Using Quantum ESPRESSO with PBEsol, the density of states near the Fermi level and substitution energy were calculated for 13 point defects in crystals that contain nitrogen. The table shows the results.

| crystal | crystal structure | defect | DOS within 0.4 eV of the Fermi level (states/eV per atom) | substitution energy (eV) |
|---|---|---|---|---|
| HfMoCN | P-6 | W-doped, cell of 36 atoms | 0.3 | −0.1 |
| Zr4C3N | R-3m | S-doped, cell of 32 atoms | 0.2 | 1.5 |
| NbMo3CN3 | P3m1 | Se-doped, cell of 32 atoms | 0.4 | 3.9 |
| VMoN2 | P-3m1 | O-doped, cell of 36 atoms | 0.5 | −1.1 |
| Ti2N | I4_1/amd | Cl-doped, cell of 30 atoms | 0.5 | 4.1 |
| Hf3CN2 | P2/m | H-doped, cell of 24 atoms | 0.2 | 2.8 |
| TaNbCN | R3m | W-doped, cell of 28 atoms | 0.3 | 1.9 |
| Nb2MoN3 | P-6m2 | C-doped, cell of 24 atoms | 0.2 | 0.6 |
| Ti3CrN4 | P4/mmm | S-doped, cell of 32 atoms | 0.4 | 2.9 |
| TaNb2N3 | Cm | S-doped, cell of 36 atoms | 0.1 | 2.3 |
| ZrHfTi2N4 | I4/mmm | Ta-doped, cell of 32 atoms | 0.4 | 1.4 |
| ZrHfN2 | P4/nmm | O-doped, cell of 32 atoms | 0.3 | −1.0 |
| WMoN2 | P6_3/mmc | S-doped, cell of 32 atoms | 0.4 | 2.2 |

For these crystals, the substitution energy does not follow the density of states near the Fermi level in any clear way. Defect energies in this section assume neutral defects and atoms exchanged with the pure elements.